## Exercise on films that contain titanium: density of states near the Fermi level and work function

We start from 7 films that contain titanium. For each of them the table gives the density of states near the Fermi level and work function, calculated at the r2SCAN+rVV10 level with VASP 6.6.1. The crystal structures had been relaxed with r2SCAN before these calculations.

| crystal | crystal structure | film | DOS within 0.2 eV of the Fermi level (states/eV per atom) | work function (eV) |
|---|---|---|---|---|
| TiNi3(111) | Cu3Au type | 4.1 Å | 1.17 | 4.8 |
| Ti3N2(0001) | R-3c | 9.5 Å | 0.73 | 4.6 |
| TiRu(110) | CsCl type | 8.6 Å | 0.63 | 4.7 |
| TiPtGe2(010) | Pmc2_1 | 12.9 Å | 0.57 | 4.9 |
| TiH2(110) | fluorite | 13.9 Å | 0.51 | 3.2 |
| TiSi(010) | Cmmm | 4.1 Å | 0.41 | 3.6 |
| HfTiN2(010) | Pmmn | 6.6 Å | 0.36 | 2.4 |

Crystals with a larger work function mostly have a higher density of states near the Fermi level as well, although this is a tendency rather than a strict rule. The tendency does not hold for TiPtGe2(010) and Ti3N2(0001). The work function of TiPtGe2(010) is larger, 4.9 eV against 4.6 eV, but its density of states near the Fermi level, 0.57 states/eV per atom, is lower than that of Ti3N2(0001), 0.73 states/eV per atom. The work function ranges from 2.4 eV for HfTiN2(010) to 4.9 eV for TiPtGe2(010).